**Maximum shift of a host atom and gap between filled and empty levels in a set of point defects in crystals that contain selenium**

We calculated the maximum shift of a host atom and gap between filled and empty levels of 15 point defects in crystals that contain selenium with PBE+D3(BJ) in GPAW 26.7.0, and the table collects the results.

```
crystal,crystal structure,defect,max. shift of a host atom (Å),gap between filled and empty levels (eV)
Ga3InSe3S,P3m1,"Se-on-S antisite, cell of 32 atoms",0.041,0.73
Ga8Se7S,P1,"H interstitial, cell of 33 atoms",0.520,0.00
W4TeSe7,P3m1,"Te-on-W antisite (site 3 of 4), cell of 36 atoms",0.542,0.00
Ga2In2SeS3,P3m1,"Ga-on-In antisite (next to 1 In and 3 Se), +1.5% biaxial strain in the (0001) plane, cell of 32 atoms",0.195,0.60
GaSe,P-6m2,"Se vacancy (site 2 of 2), cell of 31 atoms",0.213,0.23
W4Se3S5,P3m1,"S vacancy (site 1 of 5), cell of 35 atoms",0.045,0.48
Mo2SeS3,P-3m1,"Mo vacancy (next to 3 S and 3 Se), cell of 35 atoms",0.173,0.00
Bi3Te2Se,P3m1,"Se vacancy (site 2 of 2), cell of 35 atoms",0.197,0.15
Ga2In2Se3S,P3m1,"In interstitial, −0.5% biaxial strain in the (0001) plane, cell of 33 atoms",0.415,0.00
GaIn3Se4,P3m1,"Cu interstitial, cell of 33 atoms",0.333,0.00
Bi6TeSe5,P3m1,"Se vacancy (site 2 of 5), cell of 35 atoms",0.250,0.00
Ga2TeSe,P6_3mc,"Ga interstitial, cell of 33 atoms",0.224,0.00
GaInSe2,R3m,"H interstitial, cell of 29 atoms",0.569,0.00
W2Mo2Se5S3,P3m1,"S vacancy (site 3 of 3), cell of 35 atoms",0.091,0.03
Ga8TeSe7,P3m1,"Se vacancy (site 5 of 7), cell of 47 atoms",0.375,0.15
```

Crystals with a larger maximum shift of a host atom mostly have a smaller gap between filled and empty levels. The Se vacancy in Ga8TeSe7 and the Mo vacancy in Mo2SeS3 go against this tendency: the Se vacancy in Ga8TeSe7 has the larger maximum shift of a host atom (0.375 Å against 0.173 Å), yet its gap between filled and empty levels, 0.15 eV, is larger than that of the Mo vacancy in Mo2SeS3, 0.00 eV. The Se vacancy in GaSe and the S vacancy in W2Mo2Se5S3 form a further exception: the Se vacancy in GaSe has the larger maximum shift of a host atom (0.213 Å against 0.091 Å), yet its gap between filled and empty levels of 0.23 eV is larger than the 0.03 eV of the S vacancy in W2Mo2Se5S3. The maximum shift of a host atom ranges from 0.041 Å for the Se-on-S antisite in Ga3InSe3S to 0.569 Å for the H interstitial in GaInSe2. The Ga-on-In antisite in Ga2In2SeS3 and the Se vacancy in Bi3Te2Se show that a similar maximum shift of a host atom need not mean a similar gap between filled and empty levels. The maximum shifts of a host atom are 0.195 Å and 0.197 Å, the gaps between filled and empty levels 0.60 eV and 0.15 eV.